Calculated outward shift of the neighbours and defect formation energy for nitrogen vacancies in crystals that contain nitrogen

The table below gives the outward shift of the neighbours and defect formation energy of 7 nitrogen vacancies in crystals that contain nitrogen, as calculated with MACE-MPA-0 in MACE.

```
crystal     crystal structure                                               defect  mean outward shift of neighbours (Å)  defect formation energy (eV)
AlIn5Sb4N2                 Pm            N vacancy (site 1 of 2), cell of 23 atoms                                 −0.11                        −0.099
Al2Ga3InN6                 R3            N vacancy (site 1 of 4), cell of 23 atoms                                 −0.02                         3.593
TaNb5C2N4                  Cm            N vacancy (site 3 of 4), cell of 23 atoms                                  0.00                         1.923
ScAl2In3N6               P3m1  N vacancy (next to 1 In and 3 Sc), cell of 35 atoms                                 −0.08                         3.079
ZrMoN2                  P-6m2                          N vacancy, cell of 35 atoms                                 −0.04                         2.315
TaMoN2                   P3m1            N vacancy (site 3 of 4), cell of 31 atoms                                 −0.10                         1.485
Hf4C3N                  Pm-3m                          N vacancy, cell of 31 atoms                                  0.07                         4.335
```

Of all crystals listed, the N vacancy in Hf4C3N has the largest outward shift of the neighbours, at 0.07 Å, and the N vacancy in AlIn5Sb4N2 the smallest, at −0.11 Å. Where the outward shift of the neighbours is larger, the defect formation energy is mostly higher too. This does not hold for the N vacancy in TaNb5C2N4 and the N vacancy in ScAl2In3N6. The outward shift of the neighbours of the N vacancy in TaNb5C2N4 is larger (0.00 Å against −0.08 Å), but its defect formation energy is lower, at 1.923 eV against 3.079 eV. The energies listed are for neutral defects, where atoms are exchanged with the pure elements.